# Data set: change in volume per atom, distance to the site's neighbours and maximum atomic spin moment of point defects in crystals that contain chlorine

What follows is a table of change in volume per atom, distance to the site's neighbours and maximum atomic spin moment for 8 point defects in crystals that contain chlorine, computed with VASP at the PBE+D3(BJ) level.

| crystal | crystal structure | defect | change in volume (%) | mean distance to neighbours (Å) | max. spin moment of an atom (μB) |
|---|---|---|---|---|---|
| MnCl2 | P4_2/nmc | Cu-doped, cell of 24 atoms | -1.64 | 2.2836 | 4.25 |
| ScCl3 | R-3 | 25% Zr | -0.66 | 2.5227 | 0.46 |
| NiCl2 | R-3m | 12.5% Se, −4.5% biaxial strain in the (0001) plane | 0.05 | 2.3620 | 1.41 |
| BeCl2 | Ibam | 25% Se | 0.33 | 2.2036 | 0.51 |
| NbCl4 | C2/m | Se-doped, cell of 30 atoms | 0.98 | 2.4952 | 0.64 |
| MgCdCl4 | C2/m | Sb-doped, cell of 36 atoms | 1.83 | 2.8327 | 0.36 |
| ZrTiCl6 | P-31m | 16.7% Se | 2.79 | 2.4896 | 0.05 |
| AlClO | Pmmn | P-doped, cell of 24 atoms | 5.40 | 2.3971 | 0.29 |

Looking at the change in volume per atom and the maximum atomic spin moment side by side, one tends to fall as the other rises: a larger change in volume per atom mostly comes with a smaller maximum atomic spin moment. An example that runs the other way is Se-doped NbCl4, whose change in volume per atom of 0.98 % is larger than the -0.66 % of ScCl3 with 25% Zr, while its maximum atomic spin moment, 0.64 μB, is larger than the 0.46 μB found for ScCl3 with 25% Zr.